The values below are calculated with PET-OMat-S in UPET 0.3.1 and cover the mean nearest-neighbour distance, shear modulus, elastic constant C44 and elastic constant C11 of 10 crystals of space group I-4m2.

<table>
<tr><th>crystal</th><th>mean nearest-neighbour distance (Å)</th><th>shear modulus (GPa)</th><th>C44 (GPa)</th><th>C11 (GPa)</th></tr>
<tr><td>TaSi2C3</td><td>1.94</td><td>75.5</td><td>55.7</td><td>367.63</td></tr>
<tr><td>Al5As2N3</td><td>2.06</td><td>49.6</td><td>72.3</td><td>167.53</td></tr>
<tr><td>Si4Ge2SnC3</td><td>2.08</td><td>66.2</td><td>96.7</td><td>176.26</td></tr>
<tr><td>TbCoAgB2</td><td>2.19</td><td>74.6</td><td>82.9</td><td>205.12</td></tr>
<tr><td>ZrFePdSi2</td><td>2.46</td><td>78.5</td><td>76.7</td><td>235.09</td></tr>
<tr><td>Mg4CdSe3S2</td><td>2.54</td><td>16.8</td><td>23.9</td><td>75.96</td></tr>
<tr><td>PdPtGe</td><td>2.55</td><td>38.9</td><td>44.9</td><td>194.73</td></tr>
<tr><td>Ge4Sn</td><td>2.56</td><td>33.6</td><td>43.2</td><td>99.45</td></tr>
<tr><td>TiAlAgRu</td><td>2.67</td><td>28.9</td><td>58.5</td><td>181.63</td></tr>
<tr><td>MgZn2Hg2Te5</td><td>2.76</td><td>15.6</td><td>22.0</td><td>60.70</td></tr>
</table>

A higher shear modulus largely goes together with a smaller mean nearest-neighbour distance, though not for every pair of crystals. ZrFePdSi2 departs from this trend: its shear modulus is higher than that of Al5As2N3 (78.5 GPa against 49.6 GPa), yet its mean nearest-neighbour distance is larger (2.46 Å against 2.06 Å). MgZn2Hg2Te5 has the largest mean nearest-neighbour distance in the table (2.76 Å), and TaSi2C3 has the smallest mean nearest-neighbour distance (1.94 Å).